Crystals that contain oxygen and their effective hole mass, effective electron mass and band gap

The table below lists the effective hole mass, effective electron mass and band gap of 6 crystals that contain oxygen, calculated with BEEF-vdW in VASP. The structures themselves were relaxed with HSE06, not with the method used for the values.

| crystal | structure | hole mass (mₑ) | electron mass (mₑ) | band gap (eV) |
|---|---|---|---|---|
| La2MgHfO6 | R-3 | 1.138 | 4.6 | 4.1 |
| Ba3MoO6 | C2/m | 1.955 | 0.9 | 2.1 |
| Ag2HgSiTe2SeO | Cm | 0.642 | 0.1 | 0.4 |
| Ag2HgSiSe3O | Cm | 0.599 | 0.1 | 0.3 |
| Ti3SiO8 | P3m1 | 1.831 | 1.3 | 3.4 |
| LaBiTeO2 | I4mm | 0.616 | 0.2 | 0.9 |

The largest band gap in the table belongs to La2MgHfO6 (4.1 eV), the smallest to Ag2HgSiSe3O (0.3 eV). Where the effective electron mass is larger, the band gap is usually larger too.